# Crystals that contain tellurium: calculated maximum lasting d-shell moment and quasiparticle mass enhancement

The entries of the following table give the maximum lasting d-shell moment and quasiparticle mass enhancement of 16 crystals that contain tellurium, as computed with PBEsol+DMFT in w2dynamics. All structures entering these calculations had previously been relaxed with r2SCAN+D3(BJ). DMFT describes the paramagnet at 600 K.

```
crystal      structure  max. lasting moment of a d shell (μB)  mass enhancement
PdTe2        CdI2 type                                   0.03              1.02
PdTeSe            P3m1                                   0.04              1.02
TiTe3           P2_1/m                                   0.04              1.07
MoTe2           P2_1/m                                   0.09              1.06
TiTeSe          P2_1/m                                   0.09              1.13
TiTe2         P6_3/mmc                                   0.11              1.13
TiTe2        CdI2 type                                   0.13              1.15
ZrTiTe4           P2/m                                   0.13              1.10
Hf3TiTe8          R-3m                                   0.19              1.09
HfNb2Te6         P-31m                                   0.25              1.15
TiPtTe4           P2/m                                   0.28              1.21
NbPt2Te3Se3       P3m1                                   0.37              1.19
Hf2NbTe6         P-31m                                   0.41              1.18
VTe2          P6_3/mmc                                   0.80              1.82
NbTe2             Pa-3                                   1.28              2.37
Hf2VTe2S4         C2/m                                   1.75              2.96
```

On the whole, the quasiparticle mass enhancement follows the maximum lasting d-shell moment, with crystals of larger maximum lasting d-shell moment mostly showing a larger quasiparticle mass enhancement. The trend does not hold for every pair. For Hf3TiTe8 the maximum lasting d-shell moment is 0.19 μB, larger than the 0.09 μB of TiTeSe, but the quasiparticle mass enhancement of Hf3TiTe8 is 1.09, which is smaller than the 1.13 found for TiTeSe. Likewise, Hf2NbTe6 does not follow the tendency when set beside TiPtTe4. Its maximum lasting d-shell moment of 0.41 μB is larger than the 0.28 μB of TiPtTe4, while its quasiparticle mass enhancement, at 1.18, is smaller than the 1.21 of TiPtTe4.